Shear modulus, volume per atom and band gap of crystals of space group Cm

The table lists the shear modulus, volume per atom and band gap of 14 crystals of space group Cm. We calculate all values with PBE in VASP 6.6.1.

| crystal | shear modulus (GPa) | volume per atom (Å³) | band gap (eV) |
|---|---|---|---|
| Zn2Cd3TeSe4 | 18.1 | 28.36 | 0.58 |
| Al3As2P | 42.1 | 22.60 | 1.46 |
| Al6Sb5P | 31.0 | 28.43 | 0.97 |
| GaIn5As6 | 26.6 | 28.60 | 0.00 |
| Cs2Rb2Se3S3 | 5.7 | 36.41 | 1.01 |
| Zn3CdTe2SeS | 21.3 | 27.05 | 0.66 |
| MgZn3Se4 | 22.6 | 24.47 | 1.39 |
| Ga4SbAs2P | 38.6 | 24.48 | 0.00 |
| MgZn5O6 | 41.7 | 12.37 | 1.07 |
| Zn4TeS3 | 28.1 | 22.38 | 0.81 |
| AlGa3Sb2As2 | 31.2 | 26.99 | 0.00 |
| ZnCdHgTe3 | 15.6 | 34.03 | 0.15 |
| AlGa2InSb4 | 25.3 | 31.63 | 0.00 |
| Al3GaSbAs2P | 38.0 | 24.41 | 0.55 |

The shear modulus ranges from 5.7 GPa for Cs2Rb2Se3S3 up to 42.1 GPa for Al3As2P. Most crystals follow one pattern here: the higher the shear modulus, the smaller the volume per atom. Compared with MgZn3Se4, Al6Sb5P goes against the trend. It has a higher shear modulus, 31.0 GPa instead of 22.6 GPa, and still its volume per atom of 28.43 Å³ is larger than the 24.47 Å³ of MgZn3Se4. With a shear modulus of 42.1 GPa for Al3As2P and 41.7 GPa for MgZn5O6, the two crystals are almost equal in this respect, yet the volume per atom is 22.60 Å³ for Al3As2P and 12.37 Å³ for MgZn5O6.

PBE usually gives band gaps that are smaller than the measured values. With PBE, calculated volumes usually exceed measured ones slightly, so the densities fall slightly short.